Below are 15 point defects in crystals that contain indium. We calculated their distance to the site's neighbours and change in volume per atom with HISS, using the unnamed code.

```
crystal      crystal structure                      defect  mean distance to neighbours (Å)  change in volume (%)
Na3InP2O8                 C2/m   N-doped, cell of 42 atoms                           1.6416                   0.8
InGaZnO4                   R3m  Co-doped, cell of 28 atoms                           1.9728                  -3.5
In2Si2O7                  C2/m  Ge-doped, cell of 33 atoms                           2.1032                  -1.0
In2O3                     R-3c                    3.57% Li                           2.1719                   0.0
CuInS2                   I-42d                      25% Ga                           2.2952                  -3.1
Mg2InSbN4               Pmn2_1  Na-doped, cell of 64 atoms                           2.2969                   1.0
InAs               zinc blende                    6.25% Nb                           2.5836                  -0.2
In3CuAs2Te2              P-4m2  Mn-doped, cell of 32 atoms                           2.7475                   2.6
InCuSe2                  I-42d                      10% Sb                           2.7523                   1.0
Nb3In                    Pm-3n  Ge-doped, cell of 32 atoms                           2.8468                  -1.0
In7Pd3                   Im-3m  Au-doped, cell of 40 atoms                           2.8590                   0.6
ScInTe2                    R3m  Bi-doped, cell of 28 atoms                           3.0305                  -0.5
InSb                      Cmcm                    16.7% Ga                           3.1917                  -2.1
Sc9ZrIn2                P4/mmm  Hf-doped, cell of 24 atoms                           3.2188                  -0.5
MgIn7                    Fm-3m  Ca-doped, cell of 32 atoms                           3.3628                   0.9
```

N-doped Na3InP2O8 has the smallest distance to the site's neighbours of all entries. Ca-doped MgIn7 has the largest distance to the site's neighbours. Plot distance to the site's neighbours against change in volume per atom for these crystals. The points show no clear pattern. 4 crystals in the table contain oxygen. Their mean distance to the site's neighbours is 1.9724 Å. For the others, the mean is 2.8350 Å.